The table below lists 8 crystals that contain selenium with their minimum direct gap, formation energy and effective hole mass, all of them calculated with PBE+D3(BJ) in VASP.

```
crystal            minimum direct gap (eV)  formation energy (eV/atom)  hole mass (mₑ)
W3MoTe4Se4 (Cm)                       0.85                      -0.328           1.271
WMoTeSe3 (Pmc2_1)                     1.01                      -0.491           1.030
Mo2TeSe2S (P-3m1)                     0.84                      -0.623           2.127
Al6Se5S (Cm)                          1.56                      -0.695           0.449
Zn8Se3S5 (P3m1)                       1.45                      -0.774           0.408
Mo2SeS3 (P2_1/m)                      1.29                      -0.922           0.806
Zr2Hf2Se3S5 (Cm)                      0.45                      -1.548           0.328
Hf3SeS5 (R3)                          1.45                      -1.636           0.623
```

There is a tendency here: where the effective hole mass is larger, the formation energy is usually higher too. Compare Mo2SeS3 with Al6Se5S. The effective hole mass is larger for Mo2SeS3 (0.806 mₑ against 0.449 mₑ), but the formation energy of Mo2SeS3 is lower (-0.922 eV/atom against -0.695 eV/atom).